Listed here are 9 films that contain oxygen together with their surface energy and minimum direct gap, each calculated with PBEsol in GPAW with local orbitals.

| crystal | crystal structure | film | surface energy (J/m²) | minimum direct gap (eV) |
|---|---|---|---|---|
| InCu3O2(0001) | R-3m | 6.5 Å | 0.23 | 1.03 |
| SiO2(100) | Pna2_1 | 5.1 Å | 0.69 | 6.19 |
| ZrGeO4(100) | C2/m | 5.6 Å | 0.74 | 3.59 |
| MgAs2O6(100) | P4_2/mnm | 8.9 Å | 0.74 | 1.61 |
| TiO2(100) | I4_1/amd | 5.7 Å | 0.82 | 2.48 |
| TiSiO4(100) | Cmmm | 15.6 Å | 0.99 | 0.80 |
| ZnO(10-10) | wurtzite | 5.6 Å | 1.11 | 1.32 |
| In2O3(0001) | R-3c | 7.3 Å | 1.31 | 1.65 |
| ZrO2(001) | P4_2/mnm | 8.1 Å | 2.09 | 2.82 |

For these crystals, knowing the surface energy gives little indication of the minimum direct gap. The minimum direct gap ranges from 0.80 eV for TiSiO4(100) to 6.19 eV for SiO2(100).